### Computed substitution energy, change in volume per atom and distance to the site's neighbours for mercury-doped crystals

For 7 mercury-doped crystals, the following table gives the substitution energy, change in volume per atom and distance to the site's neighbours as calculated with PET-MAD-S 1.6 in UPET.

| crystal | crystal structure | defect | substitution energy (eV) | change in volume (%) | mean distance to neighbours (Å) |
|---|---|---|---|---|---|
| CsAu | CsCl type | Hg-doped, cell of 32 atoms | 0.139 | 0.69 | 3.832 |
| InAgS2 | Fdd2 | Hg-doped, −1% biaxial strain in the (110) plane, cell of 32 atoms | 0.606 | 0.46 | 2.581 |
| VGaC2 | P3m1 | Hg-doped, cell of 32 atoms | 2.894 | 1.05 | 2.599 |
| Al5Rh4Ir | P4/m | Hg-doped, cell of 30 atoms | 2.913 | 2.10 | 2.694 |
| ZnBeSi2As4 | I-4 | Hg-doped, cell of 32 atoms | 1.184 | 1.48 | 2.568 |
| Sr2InPd2 | C2/c | Hg-doped, cell of 30 atoms | 0.193 | -0.43 | 2.853 |
| AlGaAsN | R3m | Hg-doped, cell of 28 atoms | 1.562 | 2.53 | 2.514 |

As a rule of thumb, the change in volume per atom tends to be larger where the substitution energy is higher. There are exceptions. Hg-doped InAgS2 goes against this: its substitution energy is higher than that of Hg-doped CsAu (0.606 eV against 0.139 eV), yet its change in volume per atom is smaller (0.46 % against 0.69 %). No crystal here goes above the substitution energy of Hg-doped Al5Rh4Ir, which is 2.913 eV, or below that of Hg-doped CsAu, which is 0.139 eV.

Each defect is neutral, and its energy assumes that atoms are exchanged with the pure elements.